### Crystals of space group R3m: effective electron mass and mean nearest-neighbour distance from calculations

For 9 crystals of space group R3m we calculated the effective electron mass and mean nearest-neighbour distance with PBEsol in Quantum ESPRESSO 7.5, and the table collects the results. The mean atomic mass is not a calculated result. It follows directly from the formula.

| crystal | electron mass (mₑ) | mean nearest-neighbour distance (Å) | mean atomic mass (u) |
|---|---|---|---|
| ScB4N5 | 2.7 | 1.601 | 15.8 |
| KBrO3 | 0.6 | 1.918 | 33.4 |
| Al4SbAs3 | 0.3 | 2.481 | 56.8 |
| CsBrO3 | 0.9 | 1.987 | 52.2 |
| SnC | 0.1 | 2.177 | 65.4 |
| MgZn4Te2Se3 | 0.1 | 2.486 | 77.8 |
| RbBrO3 | 0.7 | 1.954 | 42.7 |
| Sr2ZrHfO6 | 0.6 | 2.164 | 54.1 |
| Cu3TeS3Cl | 0.6 | 2.289 | 56.2 |

As a rough pattern, crystals with a larger effective electron mass tend to have a lower mean atomic mass, though not every pair follows it. CsBrO3 and KBrO3 go against the trend. CsBrO3 has the larger effective electron mass of the two (0.9 mₑ versus 0.6 mₑ), but its mean atomic mass of 52.2 u is higher than the 33.4 u we get for KBrO3. Going down a group gives a clean trend here: KBrO3 0.6 mₑ, RbBrO3 0.7 mₑ, CsBrO3 0.9 mₑ. The effective electron mass goes up each time.